I ran LDA calculations in Quantum ESPRESSO for 11 crystals that contain cobalt, and the table gives their maximum atomic spin moments. I did not calculate the mean atomic mass. It comes directly from the chemical formula.

| crystal | mean atomic mass (u) | max. spin moment of an atom (μB) |
|---|---|---|
| FeCoNi2B4 (Pmm2) | 34.4 | 0.7 |
| Zn3Be3FeCo (P-4m2) | 42.2 | 1.6 |
| CoNi6Pt7 (C2/m) | 126.9 | 1.9 |
| CoNiO2 (Pmmm) | 37.4 | 2.2 |
| Fe3Co (Cmmm) | 56.6 | 2.3 |
| FeCoNi (Imm2) | 57.8 | 2.3 |
| Fe2Co (Cmmm) | 56.9 | 2.6 |
| Fe4Co3Pd (P4/mmm) | 63.3 | 2.7 |
| Fe2Co2Pd (I4mm) | 67.2 | 2.7 |
| Fe4Co3Pd (Im-3m) | 63.3 | 2.7 |
| MnCo2O4 (spinel) | 33.8 | 3.3 |

The largest maximum atomic spin moment in the table belongs to MnCo2O4 (3.3 μB), the smallest to FeCoNi2B4 (0.7 μB). In this table, the maximum atomic spin moment and the mean atomic mass show no clear relation. For the crystals that contain nickel, 4 in all, the mean maximum atomic spin moment comes to 1.8 μB, against 2.6 μB for the remaining ones.